Here we look at 7 arsenic-doped crystals. Their maximum gap near the Fermi level, change in volume per atom, substitution energy and maximum atomic spin moment, given in the table, come from calculations with r2SCAN carried out in the unnamed code.

| crystal | crystal structure | defect | max. gap near the Fermi level (eV) | change in volume (%) | substitution energy (eV) | max. spin moment of an atom (μB) |
|---|---|---|---|---|---|---|
| ZnAg2SiS4 | Pc | As-doped, cell of 32 atoms | 1.4 | 0.79 | 2.0 | 0.3 |
| Hg3S2Cl2 | I2_13 | As-doped, cell of 28 atoms | 1.1 | 1.55 | 1.5 | 0.3 |
| Li2Se | antifluorite | As-doped, cell of 48 atoms | 2.9 | 0.39 | 3.3 | 0.3 |
| Ga2S3 | P6_1 | As-doped, cell of 30 atoms | 1.4 | 0.60 | 1.9 | 0.3 |
| MgO | rock salt | As-doped, cell of 54 atoms | 3.6 | 2.29 | 9.0 | 0.4 |
| ZnS | P6_3mc | As-doped, cell of 32 atoms | 1.2 | 2.09 | 4.3 | 0.4 |
| CaO | rock salt | As-doped, cell of 32 atoms | 2.7 | 5.99 | 8.2 | 0.5 |

As a rule, though not without exceptions, a larger maximum atomic spin moment goes together with a higher substitution energy in this table. One exception is As-doped CaO compared with As-doped MgO. Its maximum atomic spin moment of 0.5 μB exceeds the 0.4 μB of As-doped MgO, while its substitution energy of 8.2 eV is lower than the 9.0 eV of As-doped MgO. Averaging the substitution energy over the 4 crystals that contain sulfur gives 2.4 eV, compared with 6.8 eV for the rest. The substitution energy ranges from 1.5 eV for As-doped Hg3S2Cl2 up to 9.0 eV for As-doped MgO. Each defect is neutral, and its energy is calculated for atoms exchanged with the pure elements.